The table below contains 13 films with (010) faces, together with their surface energy and mean nearest-neighbour distance as calculated in SevenNet 0.13.0 with SevenNet-l3i5+D3(BJ).

```
crystal          crystal structure    film  surface energy (J/m²)  mean nearest-neighbour distance (Å)
HfO2(010)                   P2_1/c   7.8 Å                   2.63                               2.0080
ZnGeN2(010)                 Pna2_1   9.6 Å                   2.11                               1.8716
ZrO2(010)                   Pca2_1  10.1 Å                   1.95                               2.0846
YTaO4(010)                    C2/c   5.5 Å                   1.53                               1.9288
AlInCu2O4(010)                C2/m   4.5 Å                   1.22                               1.8567
Ba2LaNbO6(010)                C2/m  12.3 Å                   1.16                               2.1783
AlGaBP3(010)                  Imm2   7.2 Å                   1.16                               2.1357
Al2GaP3(010)                    Cc   5.8 Å                   1.14                               2.3358
AlIn2AsP2(010)                  Cm  10.3 Å                   0.84                               2.4365
Sb4Te3Se3(010)                C2/m   6.2 Å                   0.56                               2.7393
CdPdO3(010)                     Cc   7.1 Å                   0.56                               2.0015
Mg2ZnHgSe4(010)                 Cm   4.2 Å                   0.44                               2.4751
ZnCd3Te4(010)                   Cm  11.3 Å                   0.32                               2.7263
```

- In most cases, the crystals with a higher surface energy are those with a smaller mean nearest-neighbour distance.
- One exception concerns HfO2(010) and AlInCu2O4(010). The surface energy is higher for HfO2(010) (2.63 J/m²) than for AlInCu2O4(010) (1.22 J/m²), while the mean nearest-neighbour distance of HfO2(010), at 2.0080 Å, is larger than that of AlInCu2O4(010), at 1.8567 Å.
- The surface energy ranges from 0.32 J/m² for ZnCd3Te4(010) to 2.63 J/m² for HfO2(010).